This record gives calculated minimum direct gaps for 14 crystals of four elements. The calculations were run in GPAW 26.7.0 with HSE06@PBE. Structural relaxation had been done separately, with PBEsol. The mean atomic mass column was taken from the formula, not from the calculations.

```
crystal,mean atomic mass (u),minimum direct gap (eV)
Cs2Pb2I3Br3 (Pmmm),130,1.640
MgPb2TeSe2 (P-3m1),121,1.219
Cd6TeSe2S3 (Cm),88,1.288
Cs2SiI3Cl3 (R3m),87,1.929
Ca2YInSe5 (Cmc2_1),75,2.253
Cs4HfPbCl12 (R-3m),75,2.870
InCd2AgS4 (Pmn2_1),72,1.803
MgZn5Te3S3 (P3m1),69,1.302
AlGaAsP (Pm),51,2.098
MgZnIn4O8 (F-43m),48,3.195
ZnAgPS4 (I-4),47,3.622
Al2GaInN4 (Pmm2),37,2.973
Al3Ga3InN7 (Cm),36,3.011
SiGe2SnO8 (P2/m),35,3.594
```

Of all entries, ZnAgPS4 had the largest minimum direct gap (3.622 eV) and MgPb2TeSe2 the smallest (1.219 eV). As a rule, where the minimum direct gap was larger, the mean atomic mass was lower. Against the tendency, Cs2SiI3Cl3 shows a larger minimum direct gap than MgZn5Te3S3 (1.929 eV vs. 1.302 eV), while its mean atomic mass is higher (87 u vs. 69 u). The mean minimum direct gap was 1.270 eV among the 3 crystals that contain tellurium and 2.635 eV among the rest.